Point defects in crystals that contain aluminium, with calculated maximum shift of a host atom, outward shift of the neighbours and defect formation energy

This table holds calculated maximum shift of a host atom, outward shift of the neighbours and defect formation energy for 8 point defects in crystals that contain aluminium. The method was SevenNet-0, and the program SevenNet.

| crystal | crystal structure | defect | max. shift of a host atom (Å) | mean outward shift of neighbours (Å) | defect formation energy (eV) |
|---|---|---|---|---|---|
| AlGa2N3 | Imm2 | Al-on-Ga antisite, cell of 30 atoms | 0.057 | -0.06 | -1.9 |
| NaAlO2 | R-3m | Na vacancy, +1.2% biaxial strain in the (0001) plane, cell of 27 atoms | 0.096 | 0.05 | 2.7 |
| AlGaPt10P2 | Pmmm | Pt vacancy (site 2 of 4), cell of 27 atoms | 0.113 | -0.02 | 0.4 |
| TaAlN2O | Cc | N vacancy (next to 1 Al and 2 Ta), cell of 39 atoms | 0.190 | -0.12 | 4.9 |
| Al4GaAsP4 | Cm | Al-on-P antisite (site 2 of 4), cell of 30 atoms | 0.225 | 0.19 | 2.8 |
| AlGa5Sb6 | C222 | Ga vacancy (site 3 of 3), cell of 23 atoms | 0.248 | -0.24 | 1.2 |
| AlInO3 | R3c | Al vacancy, cell of 39 atoms | 0.273 | 0.18 | 11.0 |
| LaAlO3 | R-3c | La-on-Al antisite, cell of 40 atoms | 0.397 | 0.26 | 4.4 |

- The largest maximum shift of a host atom in the table is that of the La-on-Al antisite in LaAlO3, at 0.397 Å, and the smallest is that of the Al-on-Ga antisite in AlGa2N3, at 0.057 Å.
- As a tendency, the crystals whose maximum shift of a host atom is larger also show a higher defect formation energy.
- Against the tendency, the Ga vacancy in AlGa5Sb6 shows a larger maximum shift of a host atom than the N vacancy in TaAlN2O (0.248 Å against 0.190 Å) together with a lower defect formation energy (1.2 eV against 4.9 eV).

Each defect is neutral. Atoms added or removed are exchanged with the pure elements, and the energies refer to this.